### Calculated formation energy, volume per atom and density of states near the Fermi level of crystals that contain aluminium

Calculations with PBE in VASP 6.6.1 provided the formation energy, volume per atom and density of states near the Fermi level of the 12 crystals that contain aluminium listed here. The mean atomic mass is derived from the composition and does not depend on the calculations. Calculations with PBE typically give slightly larger volumes than measurement, and correspondingly slightly lower densities.

```
crystal                mean atomic mass (u)  formation energy (eV/atom)  volume per atom (Å³)  DOS within 0.2 eV of the Fermi level (states/eV per atom)
Ti3AlN4 (Pm-3m)                        28.3                      −1.495                   9.4                                                       0.39
Al2Pd (antifluorite)                   53.5                      −0.611                  17.5                                                       0.39
Al2CoPt2 (Imm2)                       100.6                      −0.507                  14.1                                                       0.65
ScAl (CsCl type)                       36.0                      −0.450                  19.3                                                       0.42
BaTiAl4Au4 (P4mm)                     108.1                      −0.416                  20.6                                                       0.59
Ta2NbAl6 (C222)                        68.5                      −0.089                  16.9                                                       0.72
AlInCu (half-Heusler)                  68.4                      −0.027                  18.9                                                       0.33
Al2CuB6 (R-3m)                         20.3                       0.046                   8.6                                                       0.16
TaAlW4Mo2 (P4/mmm)                    141.9                       0.058                  16.2                                                       0.77
AlInBi2 (Pmmm)                        139.9                       0.136                  28.5                                                       0.45
Al3Ag (P6_3/mmc)                       47.2                       0.169                  18.5                                                       0.45
AlSb (WC type)                         74.4                       0.275                  23.0                                                       0.53
```

As a tendency, the density of states near the Fermi level is higher for the crystals with a higher mean atomic mass. AlInBi2 and Ta2NbAl6 run against this tendency. The mean atomic mass is 139.9 u for AlInBi2 and 68.5 u for Ta2NbAl6, but the density of states near the Fermi level of AlInBi2, 0.45 states/eV per atom, is lower than that of Ta2NbAl6, 0.72 states/eV per atom. Of the crystals listed, TaAlW4Mo2 has the highest density of states near the Fermi level (0.77 states/eV per atom) and Al2CuB6 the lowest (0.16 states/eV per atom). TaAlW4Mo2 and AlInBi2 have almost the same mean atomic mass (141.9 u and 139.9 u) but clearly different density of states near the Fermi level (0.77 states/eV per atom and 0.45 states/eV per atom).